# Crystals that contain titanium: calculated mean nearest-neighbour distance and minimum direct gap

The values in the table below are the mean nearest-neighbour distance and minimum direct gap of 8 crystals that contain titanium, calculated with PBE+D3(BJ) using VASP.

| crystal | mean nearest-neighbour distance (Å) | minimum direct gap (eV) |
|---|---|---|
| TiZnO3 (C2/m) | 1.9166 | 2.990 |
| TiZnCl2O2 (Pmm2) | 2.0935 | 2.220 |
| TiHgBi2O6 (P4mm) | 2.0062 | 2.085 |
| TiSO (P-4m2) | 2.0558 | 0.948 |
| TiSn2S6 (C2/m) | 2.5009 | 0.545 |
| HfTiS4 (C2/c) | 2.4460 | 0.421 |
| ZrHfTiS6 (P3m1) | 2.5044 | 0.363 |
| TiS3 (P2_1/m) | 2.2475 | 0.301 |

No crystal in the table has a mean nearest-neighbour distance above that of ZrHfTiS6, which is 2.5044 Å, or below that of TiZnO3, which is 1.9166 Å. The mean nearest-neighbour distance and the minimum direct gap broadly run against each other here, so that a larger mean nearest-neighbour distance usually comes with a smaller minimum direct gap. Not every pair fits, though. TiSn2S6 has a mean nearest-neighbour distance of 2.5009 Å and TiS3 one of 2.2475 Å, so TiSn2S6 is the one with the larger mean nearest-neighbour distance, and still its minimum direct gap of 0.545 eV is larger than the 0.301 eV of TiS3.